Ionisation energy, mean nearest-neighbour distance and band gap for a set of films that contain selenium

The data set covers 8 films that contain selenium. For each of them the table gives the ionisation energy, mean nearest-neighbour distance and band gap, calculated with r2SCAN in VASP 6.6.1.

| crystal | crystal structure | film | ionisation energy (eV) | mean nearest-neighbour distance (Å) | band gap (eV) |
|---|---|---|---|---|---|
| Zn3Se2S(100) | Cmc2_1 | 5.9 Å | 6.4 | 2.3555 | 2.977 |
| BeSe(110) | zinc blende | 14.6 Å | 6.2 | 2.2048 | 2.881 |
| Al2Se3(010) | Cc | 6.7 Å | 6.2 | 2.3863 | 2.557 |
| SrSe(110) | rock salt | 8.8 Å | 4.4 | 3.0177 | 2.457 |
| BiSeI(010) | Pnma | 4.2 Å | 6.3 | 2.7367 | 2.381 |
| ZnSe(10-10) | P6_3mc | 6.9 Å | 5.9 | 2.3619 | 2.090 |
| TlSe(101) | I4/mcm | 5.4 Å | 5.6 | 2.7983 | 1.167 |
| SnPb4Se3S2(11-20) | R-3m | 6.4 Å | 4.1 | 2.7417 | 0.216 |

The ionisation energy ranges from 4.1 eV for SnPb4Se3S2(11-20) up to 6.4 eV for Zn3Se2S(100). I see a tendency for crystals with a higher ionisation energy to have a larger band gap too, with some exceptions. ZnSe(10-10) has a higher ionisation energy than SrSe(110) (5.9 eV against 4.4 eV), yet its band gap is smaller (2.090 eV against 2.457 eV).